This table contains calculated values of elastic constant C13, minimum direct gap, transverse speed of sound and bulk modulus for 11 crystals that contain sulfur. All calculations were done in VASP using PBEsol.

| crystal | structure | C13 (GPa) | minimum direct gap (eV) | transverse speed of sound (km/s) | bulk modulus (GPa) |
|---|---|---|---|---|---|
| SnS2 | I-42d | 17.05 | 1.75 | 1.401 | 12.3 |
| TlBiS2 | R-3m | 35.05 | 0.17 | 1.806 | 47.6 |
| Zn2SeS | R3m | 42.65 | 1.43 | 2.552 | 71.4 |
| LuVS4 | I4_1/amd | 41.91 | 0.65 | 2.298 | 64.7 |
| Li2CdSnS4 | I-42m | 32.34 | 1.86 | 2.134 | 40.8 |
| SrMoS4 | I4_1/a | 29.52 | 0.76 | 1.738 | 38.2 |
| Zn2BeS3 | R3m | 47.72 | 2.78 | 3.263 | 83.4 |
| LiSiBS4 | I-4 | 42.24 | 2.91 | 3.298 | 48.3 |
| LaTlS2 | R-3m | 32.58 | 2.37 | 1.952 | 45.9 |
| Mg2TeS | I-42d | 41.03 | 2.39 | 2.140 | 46.3 |
| SrS2 | I4/mcm | 28.10 | 1.82 | 2.923 | 54.4 |

The bulk modulus is highest for Zn2BeS3 (83.4 GPa) and lowest for SnS2 (12.3 GPa). Crystals with a higher transverse speed of sound mostly also have a higher bulk modulus. This does not hold for LiSiBS4 and Zn2SeS: LiSiBS4 has the higher transverse speed of sound of the two, 3.298 km/s compared with 2.552 km/s, while its bulk modulus of 48.3 GPa is lower than the 71.4 GPa of Zn2SeS.